# Films with (110) faces compared by ionisation energy and band gap

The table lists the ionisation energy and band gap of 15 films with (110) faces, all calculated with TPSS in VASP. All structures here are relaxed beforehand with PBEsol.

```
crystal,crystal structure,film,ionisation energy (eV),band gap (eV)
RbH(110),rock salt,8.4 Å,3.27,2.515
AlSb(110),zinc blende,8.7 Å,4.91,0.739
In2TeS(110),Pmn2_1,7.8 Å,5.43,0.867
Pb2SeS(110),P4/mmm,6.0 Å,4.32,1.438
MgO(110),–,"7 Å, Mg at the surface",4.54,2.116
LiCl(110),rock salt,14.3 Å,6.76,5.485
In2Se3(110),Imm2,11.6 Å,5.93,1.371
K2HgO2(110),I4/mmm,8.3 Å,4.11,2.483
CsCl(110),CsCl type,11.5 Å,5.47,4.702
CdSe(110),zinc blende,12.9 Å,5.70,1.367
In3As2P(110),C222_1,11.4 Å,4.92,1.079
GeSnTeSe(110),P4mm,5.9 Å,4.14,0.887
ZrHfO4(110),I4_1/a,3.6 Å,6.08,3.826
ScAlGaN3(110),I4mm,8.6 Å,4.05,1.681
YN(110),rock salt,6.9 Å,2.70,1.040
```

Here the band gap gives no clear guide to the ionisation energy. We find the highest ionisation energy for LiCl(110), at 6.76 eV, and the lowest ionisation energy for YN(110), at 2.70 eV.